## Maximum shift of a host atom and defect formation energy of nitrogen interstitials

The table lists maximum shift of a host atom and defect formation energy for 7 nitrogen interstitials. All values were calculated with MACE-MPA-0+D3(BJ) in MACE.

```
crystal     crystal structure                            defect  max. shift of a host atom (Å)  defect formation energy (eV)
Y2Sc3AlN6                C2/m  N interstitial, cell of 37 atoms                           0.84                           2.1
Bi4Te3                   R-3m  N interstitial, cell of 29 atoms                           0.63                           2.1
Si3Ge3N8                   R3  N interstitial, cell of 29 atoms                           0.95                           3.1
AlGa2N3                  P3m1  N interstitial, cell of 37 atoms                           0.68                           3.4
Mg3ZnSi4N8                 P1  N interstitial, cell of 33 atoms                           0.61                           3.7
AlN                  wurtzite  N interstitial, cell of 49 atoms                           0.63                           3.7
TiO2                 P4_2/mnm  N interstitial, cell of 25 atoms                           0.92                           4.2
```

The defect formation energy and the maximum shift of a host atom appear unrelated here. Of all entries, the N interstitial in Si3Ge3N8 has the largest maximum shift of a host atom (0.95 Å) and the N interstitial in Mg3ZnSi4N8 the smallest (0.61 Å).

Only neutral defects are treated, and their energies refer to atoms exchanged with the pure elements.